## Data on distance to the site's neighbours and change in volume per atom for point defects in crystals that contain arsenic

Covered here: 8 point defects in crystals that contain arsenic, each with its distance to the site's neighbours and change in volume per atom as calculated by r2SCAN in VASP 6.6.1.

\begin{tabular}{lrrrr}
\hline
crystal & crystal structure & defect & mean distance to neighbours (Å) & change in volume (\%) \\
\hline
Ga4In3As5P2 & R3m & 6.67\% Te & 2.77 & 2.056 \\
Ga2SbAs & P3m1 & Ge-doped, cell of 36 atoms & 2.43 & -1.781 \\
Al3GaBiAs3 & R3m & Sn-doped, cell of 32 atoms & 2.67 & 2.043 \\
AlIn2As3 & Imm2 & Hg-doped, cell of 30 atoms & 2.63 & 1.381 \\
AlInSbAs & P3m1 & 11.1\% Te & 2.86 & 2.101 \\
Ga2AsP & P-4m2 & Si-doped, cell of 32 atoms & 2.37 & -0.238 \\
In4As3P & P-42m & S-doped, +1.6\% biaxial strain in the (001) plane, cell of 32 atoms & 2.70 & 0.734 \\
GaCdPd10As2 & Pmmm & 5\% Ag & 2.64 & 0.663 \\
\hline
\end{tabular}

AlInSbAs with 11.1% Te has the largest change in volume per atom in the table, at 2.101 %, and Ge-doped Ga2SbAs the smallest, at -1.781 %. As a rule, though not always, the entries with a larger change in volume per atom also show a larger distance to the site's neighbours. For Sn-doped Al3GaBiAs3 (change in volume per atom 2.043 %, distance to the site's neighbours 2.67 Å) and S-doped In4As3P (change in volume per atom 0.734 %, distance to the site's neighbours 2.70 Å), the tendency fails: the larger change in volume per atom belongs to Sn-doped Al3GaBiAs3, yet its distance to the site's neighbours is smaller.